A table of distance to the site's neighbours, density of states near the Fermi level and change in volume per atom for point defects in crystals that contain carbon

The distance to the site's neighbours, density of states near the Fermi level and change in volume per atom in this table came from PBEsol calculations run in VASP 6.6.1, one for each of the 13 point defects in crystals that contain carbon.

| crystal | crystal structure | defect | mean distance to neighbours (Å) | DOS within 0.4 eV of the Fermi level (states/eV per atom) | change in volume (%) |
|---|---|---|---|---|---|
| Zr2InC | P6_3/mmc | 12.5% Al | 3.2221 | 0.34 | −0.7 |
| Si4Ge3C | R3m | 25% In | 2.6372 | 0.20 | 6.3 |
| Si5Ge3C2 | R3m | P-doped, cell of 30 atoms | 2.4029 | 0.18 | 4.2 |
| Ti2MoCN2 | P-6m2 | P-doped, cell of 24 atoms | 2.3164 | 0.57 | 4.6 |
| Hf2CN | R-3m | 25% Zr | 2.3113 | 0.24 | 1.1 |
| Ta5Nb2C7 | C2/m | 7.14% N | 2.2740 | 0.33 | −0.2 |
| VC | rock salt | P-doped, cell of 32 atoms | 2.2637 | 0.50 | 3.4 |
| Hf3C2N | Immm | Ta-doped, cell of 30 atoms | 2.2502 | 0.21 | −0.7 |
| ZrTa2C3 | P-3m1 | Ti-doped, cell of 24 atoms | 2.2149 | 0.28 | −0.6 |
| HfTiCN | P4/mmm | 12.5% V, −1% biaxial strain in the (001) plane | 2.1875 | 0.30 | −0.2 |
| Ti2CrCN2 | P-3m1 | B-doped, cell of 24 atoms | 2.1559 | 0.36 | 1.0 |
| Si3GeC2 | I-4m2 | 25% N | 1.8666 | 0.19 | 7.5 |
| LaC2 | I4/mmm | N-doped, cell of 24 atoms | 1.2674 | 0.33 | −1.0 |

Zr2InC with 12.5% Al stood out with the largest distance to the site's neighbours of the set, 3.2221 Å, and N-doped LaC2 with the smallest distance to the site's neighbours, 1.2674 Å. Between change in volume per atom and distance to the site's neighbours we found no clear relation in this table.